## Comparing band gap, mean nearest-neighbour distance and effective hole mass across sheets that contain oxygen

For 9 sheets that contain oxygen, the band gap, mean nearest-neighbour distance and effective hole mass were calculated with r2SCAN+D3(BJ). The calculations were done in the unnamed code. The table shows the results.

| crystal | form | band gap (eV) | mean nearest-neighbour distance (Å) | hole mass (mₑ) |
|---|---|---|---|---|
| LuBiS2O | single layer | 1.0 | 2.436 | 0.087 |
| MgSn5O6 | 2 layers | 1.2 | 2.121 | 0.979 |
| ZnSn3O4 | 3 layers | 1.5 | 2.073 | 0.917 |
| V2MoO8 | single layer | 1.6 | 1.708 | 5.747 |
| TaVMoO8 | single layer | 1.8 | 1.752 | 4.615 |
| MgMn2O8 | single layer | 2.1 | 1.627 | 2.052 |
| Sn2O3 | single layer | 2.4 | 2.070 | 0.952 |
| Cu2SO4 | single layer | 2.4 | 1.586 | 2.134 |
| CdMoTeO6 | single layer | 3.6 | 1.860 | 3.568 |

The largest effective hole mass in the table belongs to V2MoO8 (5.747 mₑ). The smallest effective hole mass belongs to LuBiS2O (0.087 mₑ). Most crystals with a larger mean nearest-neighbour distance show a smaller effective hole mass. This does not have to hold for every pair. One exception can be seen when V2MoO8 is compared with Cu2SO4. V2MoO8 has the larger mean nearest-neighbour distance, 1.708 Å against 1.586 Å. But its effective hole mass is larger, 5.747 mₑ against 2.134 mₑ.